Listed below are 11 selenium-doped crystals that contain nitrogen with their substitution energy and change in volume per atom, as obtained from PBE calculations in VASP.

```
crystal	crystal structure	defect	substitution energy (eV)	change in volume (%)
In3SbAsN	P3m1	Se-doped, cell of 24 atoms	-0.5	1.4
AlGaPN	Pmm2	Se-doped, cell of 32 atoms	-0.2	1.0
Ga3AsPN	P3m1	Se-doped, cell of 24 atoms	-0.1	2.7
YBe2BrN2	P-6m2	Se-doped, cell of 24 atoms	0.6	-1.1
InN	rock salt	Se-doped, cell of 32 atoms	1.0	5.9
GaInN2	R3m	Se-doped, cell of 28 atoms	1.5	5.8
Al2Ga3InN6	P3m1	Se-doped, cell of 36 atoms	2.6	4.1
Sc5AlN6	C2/m	Se-doped, cell of 24 atoms	3.3	6.1
Hf5C2N3	R-3m	Se-doped, cell of 30 atoms	3.7	4.4
Ti3CN2	P-3m1	Se-doped, cell of 24 atoms	4.4	6.5
Si3N4	P31c	Se-doped, cell of 28 atoms	6.5	5.3
```

Crystals with a larger change in volume per atom tend to have a higher substitution energy as well. One deviation is found for Se-doped InN and Se-doped Hf5C2N3. The change in volume per atom is 5.9 % for Se-doped InN and 4.4 % for Se-doped Hf5C2N3, while the substitution energy is 1.0 eV and 3.7 eV, so the substitution energy of Se-doped InN is lower despite its larger change in volume per atom.

Neutral defects are considered, with energies referenced to the pure elements for the atoms exchanged.